Crystals that contain molybdenum: densities

I calculated the densities of 11 crystals that contain molybdenum with PBEsol, using VASP, and collected the results in the table below. Unlike the other columns, the mean atomic mass needs no calculation beyond the formula.

```
crystal     structure  mean atomic mass (u)  density (g/cm³)
Hf2Ti3MoN6         Cm                 56.71              9.3
Re2MoTeO12       P4mm                 49.25              5.6
W2MoS6O3         Cmmm                 58.67              4.3
Zr2Ti2MoC5        R3m                 43.42              6.5
WMo3Si8          C2/m                 58.03              7.2
BeMoO4          F-43m                 28.16              2.4
Ti5Ir6Mo           Pm                124.05             14.0
Rb2MoO4          C2/m                 47.27              3.9
Mo5Si3         I4/mcm                 70.50              8.3
CrMoO6           P4cc                 30.49              4.0
AlW2Mo2S8        Imm2                 64.85              6.2
```

Crystals with a higher density mostly have a higher mean atomic mass as well. Compare Hf2Ti3MoN6 with AlW2Mo2S8. With 9.3 g/cm³ against 6.2 g/cm³, Hf2Ti3MoN6 has a higher density, yet its mean atomic mass of 56.71 u is lower than the 64.85 u of AlW2Mo2S8. Although its atoms are heavier, AlW2Mo2S8 is less dense than Hf2Ti3MoN6. Its volume per atom is 17.365 Å³, compared with 10.133 Å³ for Hf2Ti3MoN6. Density is the mean atomic mass over the volume per atom, so the larger volume accounts for the difference. Of all the crystals here, Ti5Ir6Mo has the highest density (14.0 g/cm³) and BeMoO4 the lowest density (2.4 g/cm³).